Runs in UPET with PET-MAD-S 1.6 gave the maximum zone-centre phonon frequency without LO shift, volume per atom and density of the 16 crystals of two elements listed in the table. The mean atomic mass was added from the formula and did not come from the calculations.

```
crystal    structure  max. phonon at Γ, no LO shift (cm⁻¹)  mean atomic mass (u)  volume per atom (Å³)  density (g/cm³)
Au2I3           R-3c                                123.77                   155                 31.39              8.2
In7Sn          P-6m2                                111.72                   115                 26.20              7.3
WMo3            P2/m                                220.52                   118                 15.87             12.3
AlPt       CsCl type                                215.69                   111                 14.52             12.7
CaSn3     Cu3Au type                                182.29                    99                 26.54              6.2
ZnAl          P4/mmm                                210.89                    46                 15.67              4.9
ZrSi3         I4/mmm                                340.57                    44                 15.37              4.7
TaC          WC type                                431.76                    96                 11.55             13.9
InF3            R-3c                                589.05                    43                 14.47              4.9
W2Mo          I4/mmm                                233.83                   155                 15.88             16.2
Nb2W3           C2/m                                208.97                   147                 16.74             14.6
Ta5Nb           P2/m                                159.22                   166                 18.18             15.2
AlCu            Pmmn                                337.39                    45                 13.29              5.7
RbH        rock salt                                441.97                    43                 26.69              2.7
HgTe     zinc blende                                 97.46                   164                 35.60              7.7
MoC      zinc blende                                522.50                    54                 12.82              7.0
```

At the top of the range for volume per atom stood HgTe with 35.60 Å³, and at the bottom stood TaC with 11.55 Å³. Crystals with a larger volume per atom mostly had a lower maximum zone-centre phonon frequency without LO shift. RbH and ZnAl were one exception. Although RbH had the larger volume per atom (26.69 Å³, against 15.67 Å³ for ZnAl), its maximum zone-centre phonon frequency without LO shift of 441.97 cm⁻¹ was higher than the 210.89 cm⁻¹ of ZnAl.